Calculated formation energy and Fermi velocity of crystals that contain molybdenum

Calculations with PBE, performed in CP2K, provide the formation energy and Fermi velocity of the 15 crystals that contain molybdenum shown below. The chemical formula fixes the mean atomic mass, so this quantity requires no calculation.

```
crystal	structure	mean atomic mass (u)	formation energy (eV/atom)	mean Fermi velocity (×10⁵ m/s)
VMoC2	R-3m	42.73	-0.208	4.980
VMoN2	P-6m2	43.73	-0.681	4.151
TaNbMo2	P2/m	116.44	-0.092	6.053
AgMo3	Cmmm	98.93	0.241	5.710
TaMo2	Fmmm	124.28	-0.088	7.379
TiMoC2	R-3m	41.96	-0.504	5.189
TiMoH	Cm	48.27	-0.135	3.457
WMoC2	Imm2	75.95	-0.221	5.297
TiMo2	Fmmm	79.92	-0.076	4.531
ReMo2	Fmmm	126.04	0.075	6.450
Ti2RuMo	P2/m	73.19	-0.272	3.613
WMo3	R-3m	117.92	0.002	7.457
MoP	rock salt	63.46	-0.003	3.691
TaWMo	Fmm2	153.58	-0.081	7.448
NbMo2	P-3m1	94.94	-0.084	7.390
```

At 7.457 ×10⁵ m/s, WMo3 has the highest Fermi velocity in the table, and TiMoH, at 3.457 ×10⁵ m/s, has the lowest. As a rule, though with some exceptions, the mean atomic mass is higher for crystals whose Fermi velocity is higher.

Against this tendency, the mean atomic mass of TiMoC2 is lower than that of Ti2RuMo, 41.96 u as opposed to 73.19 u, even though TiMoC2 has the higher Fermi velocity of the two (5.189 ×10⁵ m/s as opposed to 3.613 ×10⁵ m/s). For the 4 crystals that contain titanium, the mean Fermi velocity comes to 4.197 ×10⁵ m/s, whereas the other crystals average 6.001 ×10⁵ m/s.